# Point defects in crystals that contain nitrogen: gap between filled and empty levels and maximum atomic spin moment

LDA calculations in CP2K supplied the gap between filled and empty levels and maximum atomic spin moment of the 18 point defects in crystals that contain nitrogen in the following table. Before these calculations, all structures were relaxed with r2SCAN.

```
crystal,crystal structure,defect,gap between filled and empty levels (eV),max. spin moment of an atom (μB)
MgSiN2,Pna2_1,"Sb-doped, cell of 32 atoms",0.116,0.7
GaAl3N4,Pm,"Cd-doped, cell of 32 atoms",0.000,0.4
Al2GaInN4,Pm,"Al vacancy (site 2 of 2), cell of 31 atoms",0.139,0.7
GaAlN2,Cm,"Al interstitial, cell of 37 atoms",0.114,0.4
Al3Ga2InN6,Cm,"Al vacancy (site 2 of 3), cell of 35 atoms",0.035,0.7
GaN,wurtzite,"Ni-doped, cell of 36 atoms",0.542,1.6
Si2Ge3SnN8,Pm,"Ge vacancy (site 3 of 3), cell of 27 atoms",0.049,1.0
BN,–,"N vacancy, sheet, cell of 31 atoms",0.218,0.3
AlIn3N4,P-43m,"Fe-doped, cell of 32 atoms",0.000,3.8
Si5GeN8,Pm,"N vacancy (site 2 of 8), cell of 27 atoms",0.485,0.5
Si2SnN4,Pm,"Cr-doped, cell of 28 atoms",0.114,1.9
ScAl2N3,Cm,"N vacancy (site 1 of 6), cell of 35 atoms",0.231,0.3
AlIn5N6,P3m1,"In vacancy (site 4 of 5), cell of 35 atoms",0.000,0.8
AlGaInN3,P3m1,"Al vacancy, cell of 23 atoms",0.000,0.8
ZnSiN2,Pna2_1,"Sb-doped, cell of 32 atoms",0.000,0.4
MgGa2SiN4,I-42m,"Cd-doped, cell of 40 atoms",0.035,0.2
Al2GaN3,P-3m1,"N interstitial, cell of 25 atoms",0.000,0.3
InAlN2,P3m1,"In vacancy, cell of 35 atoms",0.018,0.8
```

As far as this table goes, the gap between filled and empty levels does not follow the maximum atomic spin moment in any clear way.